Crystals of three elements: mean nearest-neighbour distance, density and formation energy

For 10 crystals of three elements, UPET calculations at the PET-OMAD-S level give the mean nearest-neighbour distance, density and formation energy shown below. Unlike the other columns, mean atomic mass is taken from the formula rather than calculated.

| crystal | structure | mean nearest-neighbour distance (Å) | density (g/cm³) | mean atomic mass (u) | formation energy (eV/atom) |
|---|---|---|---|---|---|
| Zn2CuAu | Heusler | 2.62 | 11.678 | 97.82 | -0.1639 |
| Cu2AgRu | P3m1 | 2.57 | 10.458 | 84.01 | 0.2862 |
| In2Ag2Bi | Cm | 2.95 | 9.658 | 130.87 | 0.0631 |
| ZrHfSi2 | Cmmm | 2.71 | 7.805 | 81.47 | -0.5810 |
| CdHg2Te3 | P3m1 | 2.82 | 7.188 | 149.40 | -0.2139 |
| GaIn5N6 | P3m1 | 2.10 | 6.783 | 60.66 | -0.0756 |
| Sc3In2N5 | Immm | 2.24 | 6.160 | 43.45 | -1.1609 |
| Mg3CdTe4 | Pm | 2.79 | 4.302 | 86.97 | -0.7129 |
| LiBSe2 | P3m1 | 2.10 | 4.103 | 43.92 | -0.3080 |
| Na4I3Cl | Pm-3m | 3.13 | 3.447 | 63.51 | -1.4524 |

A higher density tends to go with a higher formation energy. Against this tendency, the density of Zn2CuAu exceeds that of In2Ag2Bi (11.678 g/cm³ against 9.658 g/cm³), while its formation energy is lower: -0.1639 eV/atom against 0.0631 eV/atom. Of all entries, Zn2CuAu has the highest density (11.678 g/cm³) and Na4I3Cl the lowest (3.447 g/cm³).